Antimony-doped crystals and their calculated density of states near the Fermi level, distance to the site's neighbours, substitution energy and change in volume per atom

For 8 antimony-doped crystals, the density of states near the Fermi level, distance to the site's neighbours, substitution energy and change in volume per atom listed here were obtained from calculations with r2SCAN+SOC, carried out in the unnamed code.

| crystal | crystal structure | defect | DOS within 0.4 eV of the Fermi level (states/eV per atom) | mean distance to neighbours (Å) | substitution energy (eV) | change in volume (%) |
|---|---|---|---|---|---|---|
| Al | fcc | Sb-doped, cell of 36 atoms | 0.4 | 2.930 | 1.3 | 2.1 |
| WSi2 | I4/mmm | Sb-doped, cell of 48 atoms | 0.2 | 2.761 | 7.9 | 2.4 |
| HfN | rock salt | Sb-doped, cell of 54 atoms | 0.3 | 2.320 | 7.7 | 1.1 |
| Pd5SnP | P4/mmm | Sb-doped, cell of 28 atoms | 0.4 | 2.856 | 0.6 | 0.3 |
| CuSn | NiAs type | Sb-doped, cell of 32 atoms | 0.3 | 2.690 | 0.1 | 0.2 |
| V3Ge | Pm-3n | Sb-doped, cell of 32 atoms | 1.1 | 2.726 | 0.5 | 1.4 |
| Nb5Si3 | P6_3/mcm | Sb-doped, cell of 32 atoms | 0.6 | 2.890 | 1.4 | 1.7 |
| FeSi | CsCl type | Sb-doped, cell of 32 atoms | 0.7 | 2.449 | 4.2 | 3.2 |

The distance to the site's neighbours ranges from 2.320 Å for Sb-doped HfN to 2.930 Å for Sb-doped Al. No clear relation between the distance to the site's neighbours and the substitution energy can be discerned in this table. The defects are neutral, and their energies refer to atoms exchanged with the pure elements.